For 10 crystals of space group Pm-3m I calculated the Young's modulus and lattice parameter a with GFN1-xTB, running the calculations in tblite. The table lists the results.

```
crystal   Young's modulus (GPa)  a (Å)
Cu3AgBr4                   47.8   5.55
Ag4BrCl3                   24.4   5.66
CuAg3Br4                   32.2   5.76
HfV3C4                    291.7   4.25
Si4Ge3Sn                  111.2   5.32
Cu4Br3Cl                   62.3   5.35
Ga3InAs4                   73.6   5.34
B4PN3                     432.0   3.83
B4P3N                     323.8   4.23
ZrV3C4                    305.4   4.25
```

The Young's modulus is highest for B4PN3, at 432.0 GPa, and lowest for Ag4BrCl3, at 24.4 GPa. On the whole, a higher Young's modulus goes with a smaller lattice parameter a in this table. CuAg3Br4 has a higher Young's modulus than Ag4BrCl3 (32.2 GPa against 24.4 GPa), yet its lattice parameter a is larger (5.76 Å against 5.66 Å). Of the crystals in the table, 4 contain bromine. Their mean Young's modulus is 41.7 GPa, while the others average 256.3 GPa.